## Crystals of space group Imm2 that contain silicon, with calculated band gap, mean nearest-neighbour distance and density

This table holds calculated band gap, mean nearest-neighbour distance and density for 12 crystals of space group Imm2 that contain silicon. The method was PBEsol, and the program Quantum ESPRESSO 7.5.

| crystal | band gap (eV) | mean nearest-neighbour distance (Å) | density (g/cm³) |
|---|---|---|---|
| BaSi6N8 | 3.18 | 1.79 | 3.9 |
| SrSi6N8 | 3.12 | 1.78 | 3.5 |
| CaSi6N8 | 3.11 | 1.76 | 3.0 |
| Hf2TiSiO8 | 2.29 | 1.88 | 7.2 |
| TiSi2GeO8 | 1.78 | 1.79 | 4.8 |
| Si5Ge | 0.45 | 2.36 | 2.9 |
| Si9Ge | 0.40 | 2.35 | 2.7 |
| Si2Ge3Sn | 0.19 | 2.43 | 4.6 |
| Pt7Si4 | 0.00 | 2.42 | 15.4 |
| TiWSi2 | 0.00 | 2.56 | 8.3 |
| Si2Ge2SnC | 0.00 | 2.22 | 4.8 |
| Si2Ge2PbC | 0.00 | 2.22 | 5.6 |

Along CaSi6N8 3.11 eV, SrSi6N8 3.12 eV, BaSi6N8 3.18 eV, where a single element moves down its group, the band gap increases from each member to the next. The data indicate that a smaller band gap is usually found alongside a larger mean nearest-neighbour distance. One departure from this concerns Si5Ge and Si2Ge2SnC. Although the mean nearest-neighbour distance of Si5Ge is larger, at 2.36 Å against 2.22 Å, its band gap is larger, at 0.45 eV against 0.00 eV. Band gaps calculated with PBEsol are usually smaller than measured ones.